Crystals that contain germanium compared by volume per atom and density

The table lists the volume per atom and density of 11 crystals that contain germanium, calculated with r2SCAN in VASP 6.6.1. The mean atomic mass does not come from the calculations. It follows from the formula.

```
crystal	volume per atom (Å³)	density (g/cm³)	mean atomic mass (u)
ZrNiPt2Ge4 (Pm)	16.986	10.150	104
NiPd3Pt2Si2Ge (Pm)	14.078	11.755	100
Ge4TeSe2S (P4/mmm)	22.754	5.547	76
Cu8SiGe3 (I4mm)	13.351	7.818	63
Ti4Ni4PtSi2Ge (Pm)	13.617	7.623	63
TiSiGe (Fdd2)	14.908	5.517	50
ZrHfGe2O8 (Pm)	11.354	6.617	45
Zn4GeO5 (R3m)	12.605	5.456	41
YNbSiGeO8 (I-4m2)	11.482	4.947	34
SiGeO4 (P222_1)	15.347	2.970	27
SiGeC4N8 (P-43m)	21.971	1.408	19
```

In most pairs of crystals, the one with the higher mean atomic mass also has the higher density. Ge4TeSe2S breaks the pattern relative to Cu8SiGe3. Its mean atomic mass is higher (76 u against 63 u), and still its density is lower (5.547 g/cm³ against 7.818 g/cm³). Why is Ge4TeSe2S less dense despite its heavier atoms? Each atom of Ge4TeSe2S occupies 22.754 Å³, while an atom of Cu8SiGe3 occupies 13.351 Å³, and this larger volume outweighs the higher mass. The 3 crystals that contain nickel have a mean density of 9.843 g/cm³, the others one of 5.035 g/cm³. The density peaks at 11.755 g/cm³ for NiPd3Pt2Si2Ge and bottoms out at 1.408 g/cm³ for SiGeC4N8.